Listed: 14 films that contain selenium, with their ionisation energy, mean nearest-neighbour distance, band gap and electron affinity from PBEsol calculations in the unnamed plane-wave code.

```json
[
  {"crystal": "Mg2ZnSe2S(100)", "crystal structure": "Cmc2_1", "film": "18.5 Å", "ionisation energy (eV)": 6.055, "mean nearest-neighbour distance (Å)": 2.4139, "band gap (eV)": 2.5, "electron affinity (eV)": 3.557},
  {"crystal": "MgZnSe2(11-20)", "crystal structure": "R3m", "film": "12.2 Å", "ionisation energy (eV)": 5.932, "mean nearest-neighbour distance (Å)": 2.4449, "band gap (eV)": 2.1, "electron affinity (eV)": 3.852},
  {"crystal": "Cd5SeS4(11-20)", "crystal structure": "R3m", "film": "8.3 Å", "ionisation energy (eV)": 5.930, "mean nearest-neighbour distance (Å)": 2.4804, "band gap (eV)": 1.6, "electron affinity (eV)": 4.338},
  {"crystal": "ZnCdSe2(11-20)", "crystal structure": "P3m1", "film": "10.3 Å", "ionisation energy (eV)": 5.718, "mean nearest-neighbour distance (Å)": 2.4601, "band gap (eV)": 1.6, "electron affinity (eV)": 4.157},
  {"crystal": "Mg5Zn10Te9Se6(100)", "crystal structure": "–", "film": "11 Å, Se at the surface", "ionisation energy (eV)": 5.449, "mean nearest-neighbour distance (Å)": 2.5319, "band gap (eV)": 1.6, "electron affinity (eV)": 3.891},
  {"crystal": "SrAgBiSe3(010)", "crystal structure": "P2_1/m", "film": "4.2 Å", "ionisation energy (eV)": 5.115, "mean nearest-neighbour distance (Å)": 2.6700, "band gap (eV)": 1.5, "electron affinity (eV)": 3.606},
  {"crystal": "Pb5Te2Se2S(11-20)", "crystal structure": "R3m", "film": "4.4 Å", "ionisation energy (eV)": 4.786, "mean nearest-neighbour distance (Å)": 2.8200, "band gap (eV)": 1.4, "electron affinity (eV)": 3.404},
  {"crystal": "Zn5Se2S3(100)", "crystal structure": "C2", "film": "17.3 Å", "ionisation energy (eV)": 5.730, "mean nearest-neighbour distance (Å)": 2.3019, "band gap (eV)": 1.3, "electron affinity (eV)": 4.414},
  {"crystal": "Pb3Se2S(010)", "crystal structure": "Immm", "film": "6.0 Å", "ionisation energy (eV)": 4.395, "mean nearest-neighbour distance (Å)": 2.7546, "band gap (eV)": 1.2, "electron affinity (eV)": 3.168},
  {"crystal": "PbSe(110)", "crystal structure": "rock salt", "film": "8.7 Å", "ionisation energy (eV)": 4.756, "mean nearest-neighbour distance (Å)": 2.8544, "band gap (eV)": 1.0, "electron affinity (eV)": 3.731},
  {"crystal": "TlAgSe(010)", "crystal structure": "Pnma", "film": "6.9 Å", "ionisation energy (eV)": 4.737, "mean nearest-neighbour distance (Å)": 2.7152, "band gap (eV)": 0.8, "electron affinity (eV)": 3.986},
  {"crystal": "GaInAg2Se4(100)", "crystal structure": "I-4", "film": "6.0 Å", "ionisation energy (eV)": 5.505, "mean nearest-neighbour distance (Å)": 2.4193, "band gap (eV)": 0.6, "electron affinity (eV)": 4.934},
  {"crystal": "Pb2TeSe(001)", "crystal structure": "C2/m", "film": "14.5 Å", "ionisation energy (eV)": 4.130, "mean nearest-neighbour distance (Å)": 2.9804, "band gap (eV)": 0.5, "electron affinity (eV)": 3.627},
  {"crystal": "Cu2SiSe3(010)", "crystal structure": "Cc", "film": "17.4 Å", "ionisation energy (eV)": 5.081, "mean nearest-neighbour distance (Å)": 2.3083, "band gap (eV)": 0.3, "electron affinity (eV)": 4.811}
]
```

The mean nearest-neighbour distance tends to be smaller where the ionisation energy is higher. This does not hold for Cd5SeS4(11-20) and Cu2SiSe3(010). The ionisation energy of Cd5SeS4(11-20), 5.930 eV, exceeds the 5.081 eV of Cu2SiSe3(010), but the mean nearest-neighbour distance of Cd5SeS4(11-20) is larger: 2.4804 Å against 2.3083 Å. Pb2TeSe(001) has the largest mean nearest-neighbour distance in the table, 2.9804 Å, and Zn5Se2S3(100) the smallest, 2.3019 Å.